### Computed electron affinity, ionisation energy and minimum direct gap for a set of films with (11-20) faces

This section collects the electron affinity, ionisation energy and minimum direct gap of 19 films with (11-20) faces. Every value was obtained from LDA calculations carried out in GPAW. The crystal structures used here had been relaxed beforehand with PBE.

| crystal | crystal structure | film | electron affinity (eV) | ionisation energy (eV) | minimum direct gap (eV) |
|---|---|---|---|---|---|
| GaInAsN(11-20) | P3m1 | 5.6 Å | 4.769 | 4.995 | 0.632 |
| MgCdTe2(11-20) | R3m | 7.0 Å | 3.959 | 5.711 | 1.752 |
| NaInF4(11-20) | R-3m | 5.8 Å | 4.976 | 9.264 | 4.303 |
| ZnTe(11-20) | wurtzite | 8.7 Å | 3.698 | 5.606 | 1.908 |
| AlGaPN(11-20) | P3m1 | 7.1 Å | 4.627 | 5.583 | 0.956 |
| BeGeAsP(11-20) | R3m | 7.6 Å | 5.026 | 5.323 | 0.687 |
| AlGaInAs3(11-20) | P3m1 | 6.3 Å | 4.798 | 5.246 | 0.632 |
| Cd2HgSeS2(11-20) | P3m1 | 4.3 Å | 4.413 | 6.020 | 1.607 |
| KNaCl2(11-20) | R-3m | 10.6 Å | 2.077 | 6.155 | 4.078 |
| CuAgBr2(11-20) | P3m1 | 6.3 Å | 4.183 | 5.650 | 1.467 |
| BeCdHgTe3(11-20) | P3m1 | 8.9 Å | 4.299 | 5.462 | 1.163 |
| AlGaBiAs(11-20) | R3m | 8.6 Å | 4.245 | 4.802 | 0.557 |
| SiGe4Sn(11-20) | P3m1 | 6.2 Å, H-capped | 3.596 | 4.687 | 1.462 |
| BN(11-20) | wurtzite | 3.8 Å | 4.440 | 6.510 | 2.618 |
| Ga2PN(11-20) | P3m1 | 7.1 Å | 4.554 | 5.546 | 0.992 |
| ZnSiN2(11-20) | P3m1 | 4.6 Å | 4.784 | 5.941 | 1.157 |
| GaInAsP(11-20) | R3m | 6.2 Å | 4.766 | 5.301 | 0.796 |
| GaInP2(11-20) | R3m | 6.1 Å | 4.984 | 5.535 | 0.720 |
| InSb(11-20) | wurtzite | 7.0 Å | 4.280 | 5.002 | 1.085 |

In these crystals, a higher ionisation energy generally goes along with a larger minimum direct gap. Comparing GaInP2(11-20) with SiGe4Sn(11-20) shows a departure from the tendency: GaInP2(11-20) has the higher ionisation energy (5.535 eV versus 4.687 eV) but the smaller minimum direct gap (0.720 eV versus 1.462 eV).